### Crystals of space group P4/mmm that contain ruthenium: bulk modulus, elastic constant C44 and volume per atom

For 13 crystals of space group P4/mmm that contain ruthenium I have put together the bulk modulus, elastic constant C44 and volume per atom below. None of these numbers are measured. They come from PET-MAD-S 1.6 calculations run in UPET 0.3.1.

| crystal | bulk modulus (GPa) | C44 (GPa) | volume per atom (Å³) |
|---|---|---|---|
| TiTaRu2 | 161.20 | 85.29 | 15.255 |
| NbAlRu2 | 206.91 | 90.32 | 14.714 |
| Al3CuRu2 | 167.60 | 114.50 | 13.147 |
| Cu2RuMo | 187.65 | 90.09 | 13.249 |
| TaAlRu2 | 204.32 | 98.05 | 14.645 |
| TiCuRu2 | 191.39 | 67.69 | 13.702 |
| Al5RuW2 | 165.03 | 83.33 | 14.786 |
| TiAgRu2 | 165.34 | 67.00 | 15.037 |
| TiRu2Mo | 193.17 | 81.40 | 14.602 |
| TaNbRu6 | 240.85 | 148.57 | 14.556 |
| TaNb2Ru9 | 240.16 | 148.15 | 14.553 |
| NbIrRu2 | 253.14 | 184.85 | 14.631 |
| Ti2RuMo | 167.20 | 51.50 | 15.210 |

The bulk modulus ranges from 161.20 GPa for TiTaRu2 up to 253.14 GPa for NbIrRu2. As a rough guide, the crystals whose elastic constant C44 is higher are mostly also the ones whose bulk modulus is higher. Compare TiTaRu2 with TiCuRu2: the elastic constant C44 is 85.29 GPa for TiTaRu2 and 67.69 GPa for TiCuRu2, so TiTaRu2 has the higher elastic constant C44. Even so, its bulk modulus of 161.20 GPa is lower than the 191.39 GPa of TiCuRu2. Among the 4 crystals that contain niobium, the bulk modulus averages 235.26 GPa, while the other crystals average 178.10 GPa.